## Table of surface energy and mean nearest-neighbour distance, films with (100) faces that contain sulfur

All values below are calculated results, not measurements: surface energy and mean nearest-neighbour distance of 17 films with (100) faces that contain sulfur, obtained with Stillinger-Weber using LAMMPS.

| crystal | crystal structure | film | surface energy (J/m²) | mean nearest-neighbour distance (Å) |
|---|---|---|---|---|
| ZnCd2S3(100) | C2 | 12.0 Å | 1.00 | 2.4190 |
| Zn2CdS3(100) | I-4m2 | 7.9 Å | 1.08 | 2.3721 |
| Zn3Te2S(100) | I-4m2 | 6.3 Å | 0.81 | 2.5035 |
| CdHg4S5(100) | Imm2 | 8.3 Å | 0.71 | 2.5326 |
| Cd3SeS2(100) | Imm2 | 10.4 Å | 0.87 | 2.5434 |
| Cd3Se2S(100) | Imm2 | 8.6 Å | 0.82 | 2.5610 |
| Zn2CdSeS2(100) | I-4m2 | 9.9 Å | 0.99 | 2.4088 |
| Zn3Se2S(100) | Cmc2_1 | 5.9 Å | 0.98 | 2.3930 |
| Cd6TeS5(100) | C2 | 6.3 Å | 0.87 | 2.5493 |
| Zn2HgSeS2(100) | Imm2 | 7.9 Å | 0.89 | 2.4081 |
| Cd5Te2S3(100) | I-4m2 | 8.8 Å | 0.72 | 2.6057 |
| Zn6TeSe3S2(100) | C2 | 6.0 Å | 1.00 | 2.4112 |
| ZnCd2Hg2S5(100) | Imm2 | 8.1 Å | 0.85 | 2.4726 |
| Cd5TeSe2S2(100) | Imm2 | 8.6 Å | 0.76 | 2.5840 |
| ZnCd4Se2S3(100) | Imm2 | 8.2 Å | 0.87 | 2.4813 |
| Cd2SeS(100) | Pmn2_1 | 8.4 Å | 0.84 | 2.5504 |
| Zn3SeS2(100) | Imm2 | 9.6 Å | 1.08 | 2.3733 |

In most cases, the crystal with the higher surface energy has the smaller mean nearest-neighbour distance. Cd3Se2S(100) and CdHg4S5(100) do not fit the tendency. The surface energy of Cd3Se2S(100) is higher (0.82 J/m² against 0.71 J/m²), while its mean nearest-neighbour distance is larger (2.5610 Å against 2.5326 Å). Splitting the table, the 10 crystals that contain zinc average 0.96 J/m² in surface energy, against 0.80 J/m² for all others.